# Table of defect formation energy and outward shift of the neighbours for point defects in crystals that contain aluminium

Each row holds one of 13 point defects in crystals that contain aluminium. The columns give defect formation energy and outward shift of the neighbours. The values come from calculations with PET-OMat-S in UPET 0.3.1.

```
crystal,crystal structure,defect,defect formation energy (eV),mean outward shift of neighbours (Å)
GaAl3N4,Pm-3m,"Al-on-Ga antisite, cell of 32 atoms",-2.7,-0.04
AlNiCu,P3m1,"Ni-on-Cu antisite, cell of 27 atoms",-0.3,-0.01
AlPS4,I-4,"Al-on-P antisite, cell of 30 atoms",0.6,0.18
BaAlGe,P-6m2,"Al vacancy, cell of 23 atoms",0.9,-0.07
Al5In3Sb8,Pm,"Al-on-Sb antisite (site 8 of 8), cell of 32 atoms",1.5,-0.11
AlGa2InAs4,P3m1,"As-on-Ga antisite (site 2 of 2), cell of 32 atoms",1.6,0.10
AlNi3,Cu3Au type,"Ni vacancy, cell of 31 atoms",1.7,-0.02
Mg3AlPt2,Fd-3m,"Al vacancy, cell of 23 atoms",2.3,0.05
AlGa4Sb5,R3m,"Sb vacancy (site 5 of 5), cell of 29 atoms",3.0,-0.29
GaAlN2,P3m1,"N vacancy (next to 1 Al and 3 Ga), cell of 31 atoms",3.2,-0.02
GaAlAs2,R3m,"Ga vacancy, cell of 27 atoms",3.4,-0.16
AlInBN3,Cm,"In-on-Al antisite (site 1 of 2), cell of 36 atoms",3.8,0.21
Zr2AlN,P6_3/mmc,"N vacancy, cell of 31 atoms",4.2,0.05
```

The outward shift of the neighbours is largest for the In-on-Al antisite in AlInBN3 (0.21 Å). It is smallest for the Sb vacancy in AlGa4Sb5 (−0.29 Å). Across this table, knowing the defect formation energy of a crystal says little about its outward shift of the neighbours. The mean outward shift of the neighbours is −0.08 Å for crystals that contain gallium. There are 5 of them. The remaining crystals average 0.03 Å.

No charged defects are considered. The energies assume atoms are exchanged with the pure elements.